**Computed effective electron mass and effective hole mass of crystals that contain tellurium**

The table lists the effective electron mass and effective hole mass of 21 crystals that contain tellurium, all calculated with LDA in GPAW. Before these calculations, all structures were relaxed with rev-vdW-DF2.

| crystal | electron mass (mₑ) | hole mass (mₑ) |
|---|---|---|
| Ge2TeSe (Pmc2_1) | 0.235 | 0.3 |
| GeBi3SbTe7 (P3m1) | 0.111 | 0.1 |
| Pb4TeSe2S (Pm) | 0.340 | 0.2 |
| GeBiSbTe4 (P2_1/m) | 0.118 | 0.1 |
| AgBiTeCl2 (Cmcm) | 0.259 | 1.0 |
| WMoTe2Se2 (P-6m2) | 0.700 | 0.6 |
| Ge3PbTe3S (Pm) | 0.448 | 0.7 |
| WMo3Te6S2 (Pm) | 0.606 | 1.8 |
| Ge8Te2Se5S (Pm) | 0.214 | 0.4 |
| Ge4TeSeS2 (Pc) | 0.316 | 0.3 |
| As4Te3S3 (Cm) | 0.160 | 0.3 |
| GeBi4Te7 (P-3m1) | 0.106 | 0.1 |
| Ge8Te3Se4S (Pm) | 0.237 | 0.3 |
| Ge3SnTeSe2S (Pm) | 0.238 | 0.4 |
| MoTe2 (P6_3/mmc) | 0.490 | 1.5 |
| Ge2Sn2TeSe3 (Pm) | 0.266 | 0.4 |
| WMo3Te6SeS (Pm) | 0.529 | 1.9 |
| Mo4Te7S (Cm) | 0.605 | 3.0 |
| Ge2BiSbTe5 (P3m1) | 0.103 | 0.1 |
| Ge4TeSe3 (Pm) | 0.220 | 0.4 |
| Sn4TeSe2S (Pm) | 0.249 | 0.3 |

The largest effective electron mass belongs to WMoTe2Se2 (0.700 mₑ) and the smallest to Ge2BiSbTe5 (0.103 mₑ). Sorting the table by effective electron mass shows the effective hole mass increasing for the most part. A departure from this is found for Pb4TeSe2S and Ge8Te2Se5S. Although the effective electron mass of Pb4TeSe2S is larger (0.340 mₑ versus 0.214 mₑ), its effective hole mass is smaller (0.2 mₑ versus 0.4 mₑ). For WMo3Te6S2 and Mo4Te7S the effective electron mass is nearly equal (0.606 mₑ, 0.605 mₑ), while the effective hole mass differs markedly (1.8 mₑ, 3.0 mₑ). Averaged over the 5 crystals that contain molybdenum, the effective electron mass is 0.586 mₑ, against 0.226 mₑ for the others.